For 11 crystals of space group R-3m, the density of states near the Fermi level and mean nearest-neighbour distance were calculated with LDA, using CP2K, and are given below.

| crystal | DOS within 0.2 eV of the Fermi level (states/eV per atom) | mean nearest-neighbour distance (Å) |
|---|---|---|
| Mo4S3 | 0.630 | 2.41 |
| Ti2CO | 0.397 | 2.09 |
| NiGe | 0.641 | 2.44 |
| CaSi2 | 0.169 | 2.57 |
| Si3Sn2 | 0.102 | 2.47 |
| SnC | 0.101 | 1.86 |
| NiHgO2 | 0.465 | 2.11 |
| ZnSnTe2 | 0.322 | 2.91 |
| Al4CoNi | 0.508 | 2.40 |
| ZnGeS2 | 0.114 | 2.54 |
| Zr2PC | 0.336 | 2.41 |

No clear relation between the density of states near the Fermi level and the mean nearest-neighbour distance was seen in this table.